Using SIESTA with revPBE, we computed the maximum atomic spin moments of 17 crystals that contain titanium. The table summarizes the results. All crystal structures used here come from an earlier relaxation with PBEsol. No calculation is needed for the mean atomic mass, which the formula fixes.

| crystal | mean atomic mass (u) | max. spin moment of an atom (μB) |
|---|---|---|
| LiMg14Ti (Amm2) | 25 | 1.111 |
| TiVO4 (I4_1md) | 27 | 0.944 |
| TiVO4 (P-42_1m) | 27 | 0.925 |
| TiV3O8 (P2/m) | 27 | 1.147 |
| TiCdH3F3 (Pmmm) | 28 | 0.377 |
| TiFeO3 (Pnma) | 30 | 3.672 |
| TiMnN2 (P6_3/mmc) | 33 | 2.323 |
| TiNbO4 (I-4m2) | 34 | 0.439 |
| Ti3InO6 (R3) | 35 | 0.928 |
| TiIn3O6 (R3) | 49 | 0.393 |
| HfTi2WO8 (C222) | 49 | 0.654 |
| ZrTiCoSi2 (I-4m2) | 51 | 0.709 |
| Lu2TiAlO6 (I4/m) | 52 | 0.726 |
| Ti2MnSe2S2 (C2/m) | 53 | 3.497 |
| Hf2TiWO8 (Pm) | 60 | 0.434 |
| CaTiAsBr (Pmm2) | 61 | 1.768 |
| CaTiAsI (Pmm2) | 72 | 1.695 |

No clear link between mean atomic mass and maximum atomic spin moment appears in these data. Lu2TiAlO6 and Ti2MnSe2S2 have nearly the same mean atomic mass (52 u and 53 u) but clearly different maximum atomic spin moments (0.726 μB and 3.497 μB).